Table of mean nearest-neighbour distance and maximum zone-centre phonon frequency without LO shift for crystals that contain platinum

The table below lists the mean nearest-neighbour distance and maximum zone-centre phonon frequency without LO shift of 13 crystals that contain platinum. All values were calculated with PET-OMat-S in UPET 0.3.1.

```
crystal      structure  mean nearest-neighbour distance (Å)  max. phonon at Γ, no LO shift (cm⁻¹)
AlCuPt            Imma                                 2.54                                 381.4
YPt2Sb2         I4/mmm                                 2.81                                 199.2
Na2PtI6          Fm-3m                                 2.98                                 178.5
Mn2Ni5Pt        P4/mmm                                 2.53                                 274.8
Au5Pt3            P4mm                                 2.85                                 160.5
Mn2Fe2Ni5Pt       P4mm                                 2.52                                 264.4
CoPtSi2Ge2        R-3m                                 2.40                                 297.5
K4PtMoF12         R-3m                                 2.21                                 593.3
MnPt2Sb        Heusler                                 2.82                                 154.3
CoCu2Pt2           R3m                                 2.60                                 255.3
Sr2Cd5Pt5        P-6m2                                 2.88                                 222.6
MnCoPt2           P3m1                                 2.57                                 254.5
Cu6PtRh          P-6m2                                 2.59                                 240.3
```

Of all entries, Na2PtI6 shows the largest mean nearest-neighbour distance, at 2.98 Å, while K4PtMoF12 shows the smallest mean nearest-neighbour distance, at 2.21 Å. Looking down the table, one sees that the maximum zone-centre phonon frequency without LO shift mostly runs opposite to the mean nearest-neighbour distance: crystals with a larger mean nearest-neighbour distance usually have a lower maximum zone-centre phonon frequency without LO shift. AlCuPt is an exception to this trend: its mean nearest-neighbour distance is larger than that of Mn2Fe2Ni5Pt (2.54 Å against 2.52 Å), yet its maximum zone-centre phonon frequency without LO shift is higher (381.4 cm⁻¹ against 264.4 cm⁻¹).